# Calculated mean nearest-neighbour distance, density of states near the Fermi level and density for crystals of three elements

For 17 crystals of three elements we calculated the mean nearest-neighbour distance, density of states near the Fermi level and density with r2SCAN in VASP, and the table collects the results. We didn't compute the mean atomic mass. It is set by the formula of each crystal.

| crystal | mean nearest-neighbour distance (Å) | mean atomic mass (u) | DOS within 0.2 eV of the Fermi level (states/eV per atom) | density (g/cm³) |
|---|---|---|---|---|
| TaVN2 (Imm2) | 2.1191 | 65.0 | 0.067 | 11.042 |
| Sc2AlP3 (P-6m2) | 2.6244 | 35.0 | 0.157 | 3.168 |
| CaCuO2 (P4/mmm) | 2.0640 | 33.9 | 0.173 | 4.809 |
| Si3Sn2Pb3 (Cm) | 2.6036 | 117.9 | 0.214 | 6.307 |
| Hf4TiSi5 (Immm) | 2.6290 | 90.2 | 0.226 | 8.069 |
| Pd4Si3Ge (Pm) | 2.4473 | 72.8 | 0.239 | 7.989 |
| LiGa2Ag (Heusler) | 2.7550 | 63.6 | 0.276 | 6.557 |
| Zn6Bi3As (R-3m) | 2.6216 | 109.4 | 0.281 | 7.198 |
| HfGaNi (P-62m) | 2.5488 | 102.3 | 0.281 | 11.263 |
| SiGeC (Ima2) | 1.8728 | 37.6 | 0.348 | 4.575 |
| HfAg5Sn2 (Pmm2) | 2.9144 | 119.4 | 0.379 | 10.194 |
| LaAsP2 (C2/m) | 2.4947 | 68.9 | 0.407 | 5.323 |
| CuSnO2 (P2_1/m) | 1.9764 | 53.6 | 0.437 | 6.802 |
| NiAg2Sn (Heusler) | 2.7925 | 98.3 | 0.482 | 9.736 |
| AlW2Mo3 (Pm) | 2.6984 | 113.8 | 0.504 | 12.095 |
| Ti2CdC (P6_3/mmc) | 2.3499 | 55.0 | 0.508 | 6.106 |
| Ti2SiN (R-3m) | 2.2362 | 34.5 | 0.641 | 4.557 |

The mean nearest-neighbour distance is largest for HfAg5Sn2 (2.9144 Å) and smallest for SiGeC (1.8728 Å). As a rough pattern, crystals with a higher mean atomic mass also tend to have a larger mean nearest-neighbour distance, though not every pair follows it. Not every pair fits. For HfGaNi the mean atomic mass is 102.3 u and for LiGa2Ag it is 63.6 u, so HfGaNi is ahead there. Its mean nearest-neighbour distance, however, is smaller: 2.5488 Å for HfGaNi, 2.7550 Å for LiGa2Ag.